Listed below are the interlayer binding energy and electron affinity of 6 sheets that contain sulfur, each computed at the PBE+D3(BJ) level with VASP 6.6.1.

```
crystal,form,binding energy of the two layers (J/m²),electron affinity (eV)
GaS,"parallel, S over S",0.195,3.8
PtS2,"parallel, S over S",0.268,4.6
HfS2,"turned 180°, S over S",0.263,5.2
Bi2S3,"turned 180°, S over S",0.195,5.3
SnS2,"parallel, S over Sn",0.284,5.4
In2S3,"turned 180°, S over In",0.329,5.9
```

The electron affinity ranged from 3.8 eV for GaS to 5.9 eV for In2S3. In most cases, a higher interlayer binding energy was accompanied by a larger electron affinity. An exception was PtS2, whose interlayer binding energy of 0.268 J/m² exceeded the 0.195 J/m² of Bi2S3, while its electron affinity of 4.6 eV was smaller than the 5.3 eV of Bi2S3.